## Crystals of three elements: elastic constant C12, maximum zone-centre phonon frequency without LO shift, elastic constant C11 and formation energy

Using PBE in the unnamed code, we obtain the elastic constant C12, maximum zone-centre phonon frequency without LO shift, elastic constant C11 and formation energy of 9 crystals of three elements. The table below lists the results.

| crystal | C12 (GPa) | max. phonon at Γ, no LO shift (cm⁻¹) | C11 (GPa) | formation energy (eV/atom) |
|---|---|---|---|---|
| ScAlO3 (R3c) | 163.73 | 678.20 | 363 | −3.21 |
| YFeO3 (cubic perovskite) | 124.66 | 698.88 | 295 | −2.18 |
| Ta2Nb3N5 (P-6m2) | 199.58 | 598.87 | 595 | −1.14 |
| Sc2CN (R-3m) | 134.77 | 604.47 | 283 | −1.03 |
| TaAlRu2 (P4/mmm) | 148.16 | 351.95 | 396 | −0.66 |
| Al4P3N (R3m) | 68.70 | 667.63 | 145 | −0.58 |
| Ag3Br2Cl (P-3m1) | 34.65 | 152.60 | 50 | −0.40 |
| AgPtSn2 (P-3m1) | 73.28 | 161.07 | 102 | −0.29 |
| LiCdC12 (P6/mmm) | 93.63 | 1387.76 | 577 | −0.08 |

The elastic constant C11 is highest for Ta2Nb3N5, at 595 GPa, and lowest for Ag3Br2Cl, at 50 GPa. The elastic constant C11 and the elastic constant C12 largely go together: a higher elastic constant C11 usually comes with a higher elastic constant C12. The tendency does not hold for LiCdC12 and ScAlO3. With 577 GPa against 363 GPa, LiCdC12 has the higher elastic constant C11, yet its elastic constant C12 is lower: 93.63 GPa against 163.73 GPa.